Maximum atomic spin moments of crystals that contain selenium

For 14 crystals that contain selenium, maximum atomic spin moments were computed using SCAN in VASP 6.6.1, and the results are collected below. Structures used here were first relaxed at the PBE level. Unlike the other columns, the mean atomic mass needs no calculation, only the formula.

| crystal | structure | mean atomic mass (u) | max. spin moment of an atom (μB) |
|---|---|---|---|
| KCrSe2 | R-3m | 62 | 3.14 |
| MnSe | I-4m2 | 67 | 4.33 |
| MnSe | R-3m | 67 | 4.34 |
| CrAgSeS | R3m | 68 | 3.03 |
| CsCrP2Se7 | C2 | 73 | 2.97 |
| Mn2TeSe | P-6m2 | 79 | 4.24 |
| AlMo4Se8 | F-43m | 80 | 0.24 |
| AlMo4Se8 | R3m | 80 | 0.25 |
| MnCdSe2 | R3m | 81 | 4.46 |
| HfV2MoSe8 | Cmmm | 84 | 1.75 |
| CdNiAg3Se4 | P-43m | 90 | 0.98 |
| BaSrFeBiSe6 | F-43m | 96 | 3.24 |
| FeAuSe2 | R3m | 103 | 3.54 |
| SrEuTeSe | R3m | 112 | 6.66 |

For these entries, mean atomic mass and maximum atomic spin moment appear unrelated. Between AlMo4Se8 (F-43m) (0.24 μB) and SrEuTeSe (6.66 μB) lies the whole spread of maximum atomic spin moment in this table. The 3 crystals that contain molybdenum have a mean maximum atomic spin moment of 0.75 μB. The others average 3.72 μB. For AlMo4Se8 (F-43m) the mean atomic mass is 80 u and for MnCdSe2 it is 81 u, nearly equal. The maximum atomic spin moment, however, is 0.24 μB for AlMo4Se8 (F-43m) and 4.46 μB for MnCdSe2.

These calculations say nothing about whether every crystal here can be made. Several may exist only on paper.